**Crystals of space group P-4m2: lattice parameter a, formation energy and effective electron mass**

Below are 11 crystals of space group P-4m2 with their lattice parameter a, formation energy and effective electron mass. All values come from HSE06 calculations run in the unnamed code.

| crystal | a (Å) | formation energy (eV/atom) | electron mass (mₑ) |
|---|---|---|---|
| Sc3AgAs2Se2 | 4.3215 | -1.128 | 1.196 |
| In3AgAs2Se2 | 4.2864 | -0.450 | 0.046 |
| Zn2TeSe | 4.1998 | -0.725 | 0.122 |
| Cd2SeO | 4.1098 | -0.820 | 0.103 |
| Ga3AuAs2Se2 | 4.0117 | -0.427 | 0.042 |
| Al3AgAs2Se2 | 3.9943 | -0.680 | 0.159 |
| Ga3CuAs2Se2 | 3.9871 | -0.541 | 0.079 |
| LiGa3As2Se2 | 3.9858 | -0.743 | 0.119 |
| CuInS2 | 3.9482 | -0.643 | 0.150 |
| Zn2SeS | 3.9339 | -0.915 | 0.165 |
| Zn2SeO | 3.7272 | -1.062 | 0.150 |

Crystals with a larger effective electron mass mostly have a lower formation energy. The tendency does not hold for CuInS2 and Cd2SeO. With an effective electron mass of 0.150 mₑ against 0.103 mₑ, CuInS2 still has a formation energy of -0.643 eV/atom, which is higher than the -0.820 eV/atom of Cd2SeO. The 3 crystals that contain gallium have a mean formation energy of -0.570 eV/atom, the others one of -0.803 eV/atom. The highest formation energy in the table belongs to Ga3AuAs2Se2 (-0.427 eV/atom), the lowest to Sc3AgAs2Se2 (-1.128 eV/atom).